This page collects calculated maximum atomic spin moment and maximum gap near the Fermi level for 13 point defects in crystals that contain selenium. The calculations were carried out in SIESTA 5.4.2 at the PBEsol level. Prior to these calculations, the structures were relaxed with r2SCAN.

| crystal | crystal structure | defect | max. spin moment of an atom (μB) | max. gap near the Fermi level (eV) |
|---|---|---|---|---|
| Al2Se3 | R3 | As-doped, cell of 40 atoms | 0.111 | 1.2 |
| Rb2TeSe4 | C2/m | 16.7% Nb | 1.069 | 0.3 |
| Cr2CdSe4 | spinel | Cd vacancy, cell of 27 atoms | 2.989 | 0.3 |
| Na3AsSe3 | R3c | Ge-doped, cell of 28 atoms | 0.347 | 0.9 |
| CrAgSe2 | R3m | Rb-doped, cell of 28 atoms | 3.084 | 0.2 |
| InAgGeSe4 | I-4 | In vacancy, cell of 34 atoms | 0.392 | 0.4 |
| ZnAl2Se4 | I-4 | Zn vacancy, cell of 34 atoms | 0.325 | 2.2 |
| ZnSe | wurtzite | Pt-doped, cell of 36 atoms | 0.930 | 0.5 |
| Cs2SnSe3 | C2/m | 8.33% Sr | 0.194 | 1.2 |
| Bi2SeO2 | I4/mmm | Re-doped, cell of 45 atoms | 1.386 | 0.3 |
| NaCrSe2 | R-3m | 14.3% Mg | 2.985 | 0.8 |
| GaSe | – | As-doped, sheet, cell of 36 atoms | 0.417 | 1.4 |
| Zn4SeS3 | P-43m | In-doped, cell of 32 atoms | 0.301 | 1.3 |

When the crystals are compared by maximum gap near the Fermi level, those with the larger values are mostly found to have a smaller maximum atomic spin moment. The Zn vacancy in ZnAl2Se4 and As-doped Al2Se3 go against this. Although the maximum gap near the Fermi level of the Zn vacancy in ZnAl2Se4 (2.2 eV) is larger than that of As-doped Al2Se3 (1.2 eV), a larger maximum atomic spin moment is obtained for the Zn vacancy in ZnAl2Se4: 0.325 μB against 0.111 μB. Another exception is given by As-doped GaSe and Cs2SnSe3 with 8.33% Sr. The larger maximum gap near the Fermi level is found for As-doped GaSe (1.4 eV against 1.2 eV), but its maximum atomic spin moment of 0.417 μB is larger than the 0.194 μB of Cs2SnSe3 with 8.33% Sr. For Rb-doped CrAgSe2, a maximum atomic spin moment of 3.084 μB is calculated, which is the largest in the table. The smallest maximum atomic spin moment is that of As-doped Al2Se3, 0.111 μB.